Table of band gaps for a set of crystals of space group C2 that contain oxygen

Calculations with LDA in SIESTA have now been completed for 9 crystals of space group C2 that contain oxygen, and the table presents the resulting band gaps. Before the present calculations, r2SCAN had been used to relax the crystal structures. It should be stated that the mean atomic mass follows from the formula alone and is not a calculated quantity.

```
crystal     mean atomic mass (u)  band gap (eV)
YScSi2O7                      27          4.549
GeC3O8                        20          4.236
Ga3AsP2O12                    30          3.707
Li2TaNbO6                     38          3.647
K2GePbO4                      53          2.761
Rb2GePbO4                     64          2.511
Cs2GePbO4                     76          2.350
WSnO5                         55          2.183
CdGe2SnO7                     44          1.812
```

The band gap ranges from 1.812 eV for CdGe2SnO7 to 4.549 eV for YScSi2O7. Where the band gap is larger, the mean atomic mass is usually lower. Rb2GePbO4 and CdGe2SnO7 form an exception: the larger band gap belongs to Rb2GePbO4 (2.511 eV, compared with 1.812 eV), whereas its mean atomic mass (64 u) is higher than that of CdGe2SnO7 (44 u). The band gap decreases steadily along the series K2GePbO4 2.761 eV, Rb2GePbO4 2.511 eV, Cs2GePbO4 2.350 eV, in which one element is replaced by the next heavier member of its group.

Band gaps calculated with LDA are usually smaller than measured ones.